**Point defects in crystals that contain aluminium: defect formation energy and maximum shift of a host atom**

The table lists defect formation energy and maximum shift of a host atom for 14 point defects in crystals that contain aluminium, calculated with SevenNet-l3i5 in SevenNet.

| crystal | crystal structure | defect | defect formation energy (eV) | max. shift of a host atom (Å) |
|---|---|---|---|---|
| Al3GaO6 | R3 | Al-on-Ga antisite, cell of 40 atoms | −2.972 | 0.07 |
| TiAl2 | Cmmm | Ti vacancy, cell of 35 atoms | 1.901 | 0.10 |
| AlGaIn2P4 | R3m | Al-on-In antisite (site 2 of 2), cell of 32 atoms | −0.981 | 0.16 |
| Ti6AlSiC4 | P-6m2 | H interstitial, cell of 49 atoms | −0.048 | 0.17 |
| AlInO3 | R3c | In-on-Al antisite, cell of 40 atoms | 4.292 | 0.20 |
| AlCuSe2 | I-42d | Al-on-Se antisite, cell of 32 atoms | 3.245 | 0.21 |
| Ti3AlO6 | R3 | Ti vacancy (site 1 of 3), cell of 39 atoms | 1.850 | 0.22 |
| AlGaO3 | Cm | Al vacancy (4-fold site), cell of 29 atoms | 11.911 | 0.23 |
| Al2Cu | I4/mcm | Cu-on-Al antisite, cell of 24 atoms | 0.589 | 0.25 |
| Al6Cu | C2/m | Al vacancy (next to 10 Al and 2 Cu), cell of 27 atoms | 0.267 | 0.38 |
| AlMo3 | Pm-3n | C interstitial, cell of 33 atoms | 2.295 | 0.40 |
| Al2PN | R3m | N vacancy, cell of 27 atoms | 3.130 | 0.42 |
| AlIn3SbN3 | Pmm2 | Sb-on-Al antisite, cell of 32 atoms | 1.785 | 0.47 |
| YSc2Al3N6 | C2 | N interstitial, cell of 37 atoms | 0.849 | 0.72 |

The defect formation energy does not follow the maximum shift of a host atom in any clear way here. Of all entries, the N interstitial in YSc2Al3N6 has the largest maximum shift of a host atom and the Al-on-Ga antisite in Al3GaO6 the smallest maximum shift of a host atom, at 0.72 Å and 0.07 Å. The 3 crystals that contain nitrogen have a mean maximum shift of a host atom of 0.54 Å, the others one of 0.22 Å.